### Films that contain aluminium: mean nearest-neighbour distance and surface energy

We calculated mean nearest-neighbour distance and surface energy for 13 films that contain aluminium with SevenNet-l3i5+D3(BJ), using SevenNet. The table gives the results.

| crystal | crystal structure | film | mean nearest-neighbour distance (Å) | surface energy (J/m²) |
|---|---|---|---|---|
| AlSb(110) | zinc blende | 17.4 Å | 2.65 | 0.7 |
| Al2In3As3P2(11-20) | R3m | 8.3 Å | 2.47 | 0.8 |
| GaAlAs2(11-20) | P3m1 | 6.0 Å | 2.44 | 0.8 |
| AlIn2AsP2(010) | Cm | 4.1 Å | 2.41 | 0.7 |
| AlP(110) | zinc blende | 9.7 Å | 2.34 | 1.1 |
| GaAlP2(11-20) | R3m | 3.9 Å | 2.31 | 0.9 |
| AlInCdO4(11-20) | R3m | 8.4 Å | 1.98 | 1.1 |
| AlCuNCl(11-20) | P3m1 | 6.5 Å | 1.95 | 1.1 |
| AlGa2N3(11-20) | P3m1 | 7.9 Å | 1.88 | 2.3 |
| AlGaO3(100) | C2/m | 17.7 Å | 1.81 | 0.7 |
| ScAlO3(001) | C2/m | 5.8 Å | 1.81 | 1.6 |
| LiAlO2(001) | P4_12_12 | 6.3 Å | 1.75 | 1.9 |
| Al2SiGeO7(010) | Cm | 7.8 Å | 1.73 | 1.8 |

Where the surface energy is higher, the mean nearest-neighbour distance is mostly smaller. Against this tendency, AlP(110) has a higher surface energy than AlGaO3(100) (1.1 J/m² against 0.7 J/m²) and still a larger mean nearest-neighbour distance (2.34 Å against 1.81 Å). Separating the 3 crystals that contain arsenic gives a mean surface energy of 0.8 J/m² for them and 1.3 J/m² for the rest.